## Crystals of three elements: c-axis product of resistivity and mean free path, elastic constant C44 and Poisson's ratio

The table lists the c-axis product of resistivity and mean free path, elastic constant C44 and Poisson's ratio of 12 crystals of three elements. The values were calculated with PBE in VASP.

```
crystal	structure	c-axis product of resistivity and mean free path (×10⁻¹⁶ Ω m²)	C44 (GPa)	Poisson's ratio
HfMoN2	P-6m2	12.0	175.01	0.24
HfTiN2	P4/mmm	6.3	137.53	0.24
Al2RhIr	P4/mmm	20.7	117.81	0.30
CoNiCu	I4mm	8.3	112.37	0.30
Al2NiRh	P4/mmm	10.1	112.36	0.31
TaMoSi2	R-3m	7.9	112.36	0.39
TiAlN2	P-4m2	24.6	97.90	0.31
TiAl2Ag	P4/mmm	10.3	73.94	0.27
ZrWGe	P3m1	26.0	71.07	0.39
ZrWC	P3m1	43.9	68.84	0.33
Al3AsN2	P3m1	26.3	35.59	0.32
TaInO2	P-6m2	130.4	22.38	0.27
```

Most crystals with a higher elastic constant C44 show a smaller c-axis product of resistivity and mean free path. HfMoN2 goes against this tendency when set beside TaMoSi2. Its elastic constant C44 is higher (175.01 GPa against 112.36 GPa). Its c-axis product of resistivity and mean free path is larger (12.0 ×10⁻¹⁶ Ω m² against 7.9 ×10⁻¹⁶ Ω m²). Al2RhIr and Al2NiRh likewise depart from the pattern. Although Al2RhIr has a higher elastic constant C44 (117.81 GPa versus 112.36 GPa), its c-axis product of resistivity and mean free path is larger (20.7 ×10⁻¹⁶ Ω m² versus 10.1 ×10⁻¹⁶ Ω m²). TaInO2 has the largest c-axis product of resistivity and mean free path in the table (130.4 ×10⁻¹⁶ Ω m²). The smallest belongs to HfTiN2 (6.3 ×10⁻¹⁶ Ω m²).